## Volume per atom and density for crystals of space group C2/m that contain oxygen

We calculated the volume per atom and density for 16 crystals of space group C2/m that contain oxygen with PET-OMAD-S in UPET, and the results are listed below. The mean atomic mass is worked out from the formula, not from the calculations.

```
crystal     mean atomic mass (u)  volume per atom (Å³)  density (g/cm³)
LiO                         11.5                   8.8            2.160
Mg2ZnO3                     27.0                   9.5            4.725
MgZn7O8                     38.1                   9.7            6.547
Co3PdPt2O6                  64.1                  10.1           10.581
Na2MgGeO4                   25.9                  10.3            4.160
ZnAl4SnO8                   30.0                  10.5            4.729
SiSn3O8                     42.7                  11.0            6.464
Nb3WO8                      49.2                  11.5            7.111
Na2CO3                      17.7                  11.5            2.543
TaAlO4                      45.3                  11.8            6.382
Hf3TiO8                     59.3                  11.8            8.314
Ti4Pb2O9F2                  46.3                  12.3            6.250
MgSb2O6                     40.4                  12.5            5.370
ScInO3                      41.6                  12.6            5.491
TaNO                        70.3                  13.4            8.725
YTaO4                       55.6                  15.1            6.122
```

The highest density belongs to Co3PdPt2O6 (10.581 g/cm³), and the lowest to LiO (2.160 g/cm³). There is a tendency here: a higher density usually goes along with a higher mean atomic mass. Here is one case that does not fit: the density is 6.547 g/cm³ for MgZn7O8 and 6.122 g/cm³ for YTaO4, while the mean atomic mass is 38.1 u for MgZn7O8 and 55.6 u for YTaO4, so MgZn7O8 has the lower mean atomic mass of the two. Why is YTaO4 the less dense of the two, even though its atoms are heavier? Each atom takes up more room: 15.1 Å³ against 9.7 Å³ for MgZn7O8. Density is the mean atomic mass divided by the volume per atom, so the extra room more than makes up for the extra mass.